Using VASP 6.6.1 at the PBE level, we obtained the maximum gap near the Fermi level, distance to the site's neighbours and change in volume per atom of 15 point defects in crystals that contain cadmium, as listed below.

| crystal | crystal structure | defect | max. gap near the Fermi level (eV) | mean distance to neighbours (Å) | change in volume (%) |
|---|---|---|---|---|---|
| Cd2HgSeS2 | P3m1 | P-doped, cell of 36 atoms | 0.206 | 2.5244 | −0.012 |
| Li2ZnCdP2 | R3m | 25% Bi | 0.278 | 2.9981 | 4.386 |
| Cd3Te2Se | Imm2 | Sb-doped, cell of 30 atoms | 0.314 | 2.7911 | 1.068 |
| Cd5TeSe2S2 | I-4m2 | 10% Ga | 0.331 | 2.6716 | −0.374 |
| Cd2TeSe | P-4m2 | P-doped, cell of 32 atoms | 0.419 | 2.5326 | −1.009 |
| CdSe | wurtzite | 5.56% I | 0.512 | 3.0679 | 2.688 |
| MgCdSe2 | P6_3mc | 25% Br | 0.813 | 2.9949 | 11.749 |
| Mg2CdO3 | Immm | 16.7% F | 0.868 | 2.3887 | 8.278 |
| CsCdF3 | R-3m | 25% Au, +3% biaxial strain in the (111) plane | 1.029 | 2.3331 | 1.424 |
| ZnCd3S4 | P-43m | Cl-doped, cell of 32 atoms | 1.140 | 2.7756 | 2.173 |
| MgCd3S4 | Amm2 | 16.7% In | 1.158 | 2.6026 | 2.281 |
| CdCO3 | R-3c | 25% Ga | 1.245 | 2.2534 | −1.870 |
| CsYCdSe3 | Cmcm | 25% Al | 2.083 | 2.4176 | −0.012 |
| MgCdC2O6 | R-3 | B-doped, cell of 40 atoms | 3.337 | 1.3720 | 0.438 |
| CaCdF4 | P4/mmm | Y-doped, cell of 24 atoms | 4.044 | 2.2882 | 3.392 |

Y-doped CaCdF4 shows the largest maximum gap near the Fermi level in the set, 4.044 eV, and P-doped Cd2HgSeS2 the smallest, 0.206 eV. Across the table, distance to the site's neighbours and maximum gap near the Fermi level broadly move in opposite directions. Exceptions do occur. MgCdSe2 with 25% Br has a larger distance to the site's neighbours than P-doped Cd2HgSeS2 (2.9949 Å against 2.5244 Å), yet its maximum gap near the Fermi level is larger (0.813 eV against 0.206 eV). Although their distances to the site's neighbours are almost equal, 2.2534 Å for CdCO3 with 25% Ga and 2.2882 Å for Y-doped CaCdF4, the maximum gaps near the Fermi level differ markedly: 1.245 eV against 4.044 eV.